### Crystals of space group Pm: longitudinal speed of sound, Debye temperature and mean nearest-neighbour distance

This table holds 8 crystals of space group Pm. For each one it gives the longitudinal speed of sound, Debye temperature and mean nearest-neighbour distance, as calculated with PET-OMat-S in UPET 0.3.1. Not every crystal here may be possible to make. Calculations of this kind cannot tell, and some are known only on paper.

| crystal | longitudinal speed of sound (km/s) | elastic Debye temperature (K) | mean nearest-neighbour distance (Å) |
|---|---|---|---|
| ScAl2GaN4 | 8.4 | 667 | 1.93 |
| Fe2NiPtB4 | 6.2 | 519 | 1.99 |
| HfTiCN | 7.0 | 608 | 2.17 |
| HfNiRu2Si4 | 5.5 | 379 | 2.37 |
| Si7Pb | 6.0 | 408 | 2.40 |
| Ga3In3SbP5 | 4.8 | 306 | 2.47 |
| HfTiMo2Si4 | 6.3 | 457 | 2.52 |
| Cu3TeSe | 3.4 | 163 | 2.53 |

Of all crystals here, ScAl2GaN4 has the highest Debye temperature. Its value is 667 K. The lowest Debye temperature belongs to Cu3TeSe, with 163 K. The table shows a trend. When the longitudinal speed of sound is higher, the Debye temperature is mostly higher too. Among the departures from this tendency is HfTiMo2Si4. Its longitudinal speed of sound of 6.3 km/s exceeds the 6.2 km/s of Fe2NiPtB4, whereas its Debye temperature (457 K) is lower than the 519 K found for Fe2NiPtB4.